Values of volume per atom, density and formation energy across crystals that contain iridium

Below are calculated volume per atom, density and formation energy for 7 crystals that contain iridium. The method throughout is BLYP, and the code is SIESTA 5.4.2. We list the mean atomic mass for reference only, since it comes from the formula and not from the calculations.

```json
[
  {"crystal": "La3Ir2", "structure": "R-3", "volume per atom (Å³)": 28.23, "density (g/cm³)": 9.424, "formation energy (eV/atom)": -0.8215, "mean atomic mass (u)": 160.2},
  {"crystal": "MgZrInIr", "structure": "F-43m", "volume per atom (Å³)": 19.07, "density (g/cm³)": 9.199, "formation energy (eV/atom)": -0.4602, "mean atomic mass (u)": 105.6},
  {"crystal": "MgZrAlIr", "structure": "F-43m", "volume per atom (Å³)": 17.46, "density (g/cm³)": 7.960, "formation energy (eV/atom)": -0.7129, "mean atomic mass (u)": 83.7},
  {"crystal": "TaIr3", "structure": "Cu3Au type", "volume per atom (Å³)": 15.71, "density (g/cm³)": 20.021, "formation energy (eV/atom)": -0.6942, "mean atomic mass (u)": 189.4},
  {"crystal": "TiAlCuIr", "structure": "F-43m", "volume per atom (Å³)": 14.80, "density (g/cm³)": 9.277, "formation energy (eV/atom)": -0.7240, "mean atomic mass (u)": 82.7},
  {"crystal": "IrO2", "structure": "rutile", "volume per atom (Å³)": 11.27, "density (g/cm³)": 11.012, "formation energy (eV/atom)": -0.9797, "mean atomic mass (u)": 74.7},
  {"crystal": "IrRu3O8", "structure": "C2/m", "volume per atom (Å³)": 11.12, "density (g/cm³)": 7.755, "formation energy (eV/atom)": -1.2907, "mean atomic mass (u)": 52.0}
]
```

The formation energy and the mean atomic mass mostly rise together here, with a few crystals out of step. Take MgZrAlIr (formation energy -0.7129 eV/atom, mean atomic mass 83.7 u) and La3Ir2 (formation energy -0.8215 eV/atom, mean atomic mass 160.2 u). The first has the higher formation energy, but its mean atomic mass is lower, which goes against the trend. No crystal in the table has a formation energy above that of MgZrInIr (-0.4602 eV/atom) or below that of IrRu3O8 (-1.2907 eV/atom).